This update covers 9 crystals of space group I-4 that contain nitrogen, with the lattice parameter c and band gap of each calculated with PBE in the unnamed plane-wave code.

| crystal | c (Å) | band gap (eV) |
|---|---|---|
| Mg2SiSnN4 | 8.8879 | 2.02 |
| AlIn2SbN4 | 9.9254 | 0.20 |
| AlIn2BN4 | 8.5941 | 1.32 |
| AlGaIn2N4 | 9.3741 | 0.87 |
| GeSn5N8 | 7.3371 | 0.25 |
| SiGe5N8 | 6.7726 | 1.95 |
| Si5GeN8 | 6.5875 | 3.54 |
| HfSi5N8 | 6.6553 | 3.35 |
| ZrSi5N8 | 6.6590 | 3.27 |

As a rough rule here, the larger the band gap, the smaller the lattice parameter c. Mg2SiSnN4 and GeSn5N8 go against this. The band gap of Mg2SiSnN4 is larger (2.02 eV versus 0.25 eV), but its lattice parameter c, 8.8879 Å, is larger than the 7.3371 Å of GeSn5N8. Of the crystals in the table, AlIn2SbN4 has the largest lattice parameter c, at 9.9254 Å, and Si5GeN8 the smallest, at 6.5875 Å.